The following table contains calculated values of the work function and density of states near the Fermi level for 6 films with (110) faces. The calculations were carried out in CP2K with PBE+D3. The crystal structures had been relaxed with PBE before these calculations.

```
crystal       crystal structure    film  work function (eV)  DOS within 0.2 eV of the Fermi level (states/eV per atom)
KTl2Bi(110)             Heusler   8.6 Å                 3.1                                                       0.37
SrSi2(110)             I4_1/amd   4.7 Å                 3.1                                                       0.34
In(110)                     bcc  13.5 Å                 3.8                                                       0.53
MgAlAg2(110)            Heusler   6.9 Å                 4.3                                                       0.34
Cu(110)                     fcc  19.3 Å                 4.3                                                       0.32
LaB6(110)                 Pm-3m  14.7 Å                 5.0                                                       0.19
```

For most entries, a higher density of states near the Fermi level is accompanied by a smaller work function. An exception is found in In(110) and SrSi2(110): In(110) has the higher density of states near the Fermi level of the two (0.53 states/eV per atom against 0.34 states/eV per atom), yet its work function is larger than that of SrSi2(110) (3.8 eV against 3.1 eV).